For 10 crystals of three elements, we calculated mean nearest-neighbour distance, effective electron mass, effective hole mass and minimum direct gap with r2SCAN in VASP. The results are in the table.

| crystal | mean nearest-neighbour distance (Å) | electron mass (mₑ) | hole mass (mₑ) | minimum direct gap (eV) |
|---|---|---|---|---|
| Sc5B2N7 (R3m) | 1.8759 | 0.304 | 4.8 | 2.3 |
| BaTiO3 (P3m1) | 2.1219 | 1.633 | 3.4 | 2.4 |
| ScInO3 (C2/m) | 2.0568 | 0.431 | 2.7 | 3.6 |
| ScInO3 (R-3) | 2.0842 | 0.449 | 1.8 | 4.1 |
| Ca2Cl2O (Cmmm) | 2.5595 | 0.890 | 1.5 | 4.4 |
| K3Sb2Cl9 (P321) | 2.7262 | 0.972 | 0.8 | 2.9 |
| Al4P3N (P-43m) | 2.1237 | 0.276 | 0.4 | 1.0 |
| Al8AsP7 (Cm) | 2.3727 | 0.316 | 0.4 | 1.9 |
| WPb3O6 (Fm-3m) | 2.1913 | 0.400 | 0.3 | 0.8 |
| Al3Ga2Sb5 (Imm2) | 2.6641 | 0.168 | 0.1 | 1.2 |

A larger effective electron mass tends to go with a larger minimum direct gap. BaTiO3 is an exception. Its effective electron mass is larger than that of ScInO3 (R-3) (1.633 mₑ against 0.449 mₑ), but its minimum direct gap is smaller (2.4 eV against 4.1 eV). WPb3O6 and Sc5B2N7 are also an exception. WPb3O6 has the larger effective electron mass (0.400 mₑ against 0.304 mₑ), but its minimum direct gap is smaller: 0.8 eV against 2.3 eV. The mean effective electron mass is 0.253 mₑ for the 3 crystals that contain aluminium and 0.726 mₑ for the rest.